Calculated surface energy and density of states near the Fermi level of films with (101) faces

The table below lists the surface energy and density of states near the Fermi level of 6 films with (101) faces. All values were calculated with LDA in SIESTA 5.4.2.

| crystal | crystal structure | film | surface energy (J/m²) | DOS within 0.2 eV of the Fermi level (states/eV per atom) |
|---|---|---|---|---|
| Hf2Si(101) | I4/mcm | 4.0 Å | 2.57 | 0.93 |
| Fe2B(101) | I4/mcm | 4.7 Å | 3.62 | 0.85 |
| AlNi(101) | CsCl type | 12.2 Å | 2.05 | 0.43 |
| PdPb2(101) | I4/mcm | 8.9 Å | 0.80 | 0.55 |
| BaRh2As2(101) | I4/mmm | 7.7 Å | 1.09 | 0.33 |
| CuO(101) | P4_2/mmc | 12.6 Å | 1.14 | 0.58 |

The highest surface energy belongs to Fe2B(101) (3.62 J/m²), and the lowest to PdPb2(101) (0.80 J/m²). As a general tendency, the surface energy is higher where the density of states near the Fermi level is higher. The trend is not followed by Hf2Si(101) and Fe2B(101). The density of states near the Fermi level of Hf2Si(101) is higher (0.93 states/eV per atom, against 0.85 states/eV per atom for Fe2B(101)), while the surface energy of Hf2Si(101), at 2.57 J/m², is lower than the 3.62 J/m² of Fe2B(101).